### Density, mean nearest-neighbour distance and formation energy for a set of crystals that contain carbon

VASP 6.6.1 calculations with PBE gave the density, mean nearest-neighbour distance and formation energy of the 10 crystals that contain carbon in the table.

```
crystal	structure	density (g/cm³)	mean nearest-neighbour distance (Å)	formation energy (eV/atom)
ZrTa6SiC4	P-6m2	12.583	2.3205	-0.5235
Hf6C5	C2/m	12.450	2.2474	-0.9801
Nb3W3C5	Cm	11.430	2.1201	-0.2862
Hf4CS2N	P-31m	11.390	2.3655	-1.4582
Ta3NbCr2C6	P3	9.958	2.0367	0.0228
HfC	P3m1	9.681	1.9303	-0.0090
HfNb5C5	Cm	8.525	2.1497	-0.7577
NbGaC2	P3m1	5.621	2.0299	0.3606
NbAl2C3	Immm	4.886	2.1544	0.1392
Si3C	C2	2.647	1.9332	0.3859
```

No crystal in the table exceeds Si3C in formation energy (0.3859 eV/atom), and none falls below Hf4CS2N (-1.4582 eV/atom). Crystals with a higher formation energy tend to have a lower density. An exception: ZrTa6SiC4 has a higher formation energy than Hf4CS2N (-0.5235 eV/atom against -1.4582 eV/atom), yet its density is higher (12.583 g/cm³ against 11.390 g/cm³). Mean formation energy: -0.8013 eV/atom for the 4 crystals that contain hafnium, 0.0165 eV/atom for the remaining ones.

With PBE, expect volumes slightly above the measured values and densities correspondingly slightly low.